## Transverse speed of sound and Poisson's ratio of crystals that contain indium

Below are 12 crystals that contain indium. For each one, the table shows the transverse speed of sound and Poisson's ratio that come out of our MACE-MPA-0 calculations in MACE.

| crystal | transverse speed of sound (km/s) | Poisson's ratio |
|---|---|---|
| ZnAl6In3 (P1) | 1.4 | 0.41 |
| NaSrIn3P4 (P-43m) | 1.7 | 0.40 |
| InCuAgAu (Pmm2) | 1.3 | 0.39 |
| Sc3GaIn2N6 (Cm) | 3.2 | 0.33 |
| Na5InSe2S2 (P2_1) | 1.8 | 0.32 |
| Li2ScInS4 (P222_1) | 2.4 | 0.31 |
| ZrInNi2 (P6_3/mmc) | 2.7 | 0.31 |
| Al2In2SbAs2P (P1) | 2.4 | 0.31 |
| Na10In2Se3S5 (P1) | 1.9 | 0.31 |
| AlGa2InO6 (R3) | 3.7 | 0.30 |
| AlInO3 (C2/m) | 3.5 | 0.30 |
| Y2Al5In (I4/mmm) | 3.4 | 0.20 |

Of all these crystals, InCuAgAu shows the lowest transverse speed of sound at 1.3 km/s, while AlGa2InO6 reaches 3.7 km/s, the highest transverse speed of sound here. If we compare any two crystals, the one with the higher transverse speed of sound most often has the lower Poisson's ratio.

Not every pair follows it. Sc3GaIn2N6 has a transverse speed of sound of 3.2 km/s and Na10In2Se3S5 one of 1.9 km/s, but the Poisson's ratio of Sc3GaIn2N6 is 0.33, which is higher than the 0.31 of Na10In2Se3S5. Group the 3 crystals that contain sodium together, and their mean transverse speed of sound comes to 1.8 km/s. The rest come to 2.7 km/s.